### Calculated band gaps for crystals that contain zinc

For 10 crystals that contain zinc I give here the band gaps. The values come from my own calculations with PBE+D2, run in Quantum ESPRESSO. Before these calculations I relaxed the crystal structures with a different method, PBEsol. Unlike the other columns, the mean atomic mass comes from the formula and not from any calculation.

| crystal | structure | mean atomic mass (u) | band gap (eV) |
|---|---|---|---|
| ZnCdTe2 | I-42d | 108.25 | 0.999 |
| Zn6Te2SeS3 | Pmm2 | 68.55 | 1.188 |
| Y2Zn17 | R-3m | 67.86 | 0.000 |
| VZn3 | Cu3Au type | 61.77 | 0.000 |
| ZnSe2C2 | Pc | 49.47 | 0.000 |
| ZnFe3C | Pm-3m | 48.99 | 0.000 |
| ZnS | R3m | 48.72 | 2.242 |
| MgZn5S6 | Pmm2 | 45.30 | 2.344 |
| MgZnO2 | R-3m | 30.42 | 2.679 |
| V2ZnO6 | C2 | 29.25 | 2.552 |

On the whole, the band gap is smaller where the mean atomic mass is higher. The band gap of Zn6Te2SeS3 is larger than that of ZnFe3C (1.188 eV against 0.000 eV), even though Zn6Te2SeS3 has the higher mean atomic mass (68.55 u against 48.99 u). A near match in mean atomic mass (48.99 u for ZnFe3C, 48.72 u for ZnS) does not bring a match in band gap, which is 0.000 eV and 2.242 eV respectively.